For 14 crystals that contain sulfur, the volume per atom and density given below were calculated with PBE using VASP 6.6.1. The mean atomic mass is not a calculated result but follows directly from the chemical formula.

```
crystal  structure  volume per atom (Å³)  mean atomic mass (u)  density (g/cm³)
MoS3     ReO3 type                 26.05                    48             3.06
MgS          P-3m1                 18.27                    28             2.56
RbTlS        P-6m2                 36.45                   107             4.89
Mg3SeS2       Fmmm                 28.53                    36             2.10
Ge2Sb2S     P4/mmm                 31.92                    84             4.38
Li2BeS3      P-3m1                 14.30                    20             2.30
Nb2Sn2S      P-3m1                 21.27                    91             7.11
CsCuS2        C2/c                 27.64                    65             3.91
Ga2PdS2       P4mm                 21.21                    62             4.85
In3S2       P6/mmm                 27.69                    82             4.90
SiS4         I-43m                 21.07                    31             2.46
NdS5         F-43m                 17.36                    51             4.86
Ta2PtS4       Cmmm                 17.17                    98             9.47
LiPS3         R-3c                 16.71                    27             2.67
```

Where the density is higher, the mean atomic mass is usually higher too. LiPS3 has a higher density than Mg3SeS2 (2.67 g/cm³ against 2.10 g/cm³), yet its mean atomic mass is lower, at 27 u against 36 u. Although its atoms are heavier, Mg3SeS2 is the less dense of the two because they take up more room, with a volume per atom of 28.53 Å³ against 16.71 Å³ for LiPS3. Nb2Sn2S is a further exception when compared with RbTlS. Its density is higher, 7.11 g/cm³ versus 4.89 g/cm³, but its mean atomic mass is lower, 91 u versus 107 u. The volume per atom of RbTlS is 36.45 Å³, against 21.27 Å³ for Nb2Sn2S. This larger volume explains why RbTlS is the less dense crystal even though its atoms are heavier on average. The density is highest for Ta2PtS4, with 9.47 g/cm³, and lowest for Mg3SeS2, with 2.10 g/cm³. PBE usually gives volumes slightly larger than measured, and therefore densities slightly too low.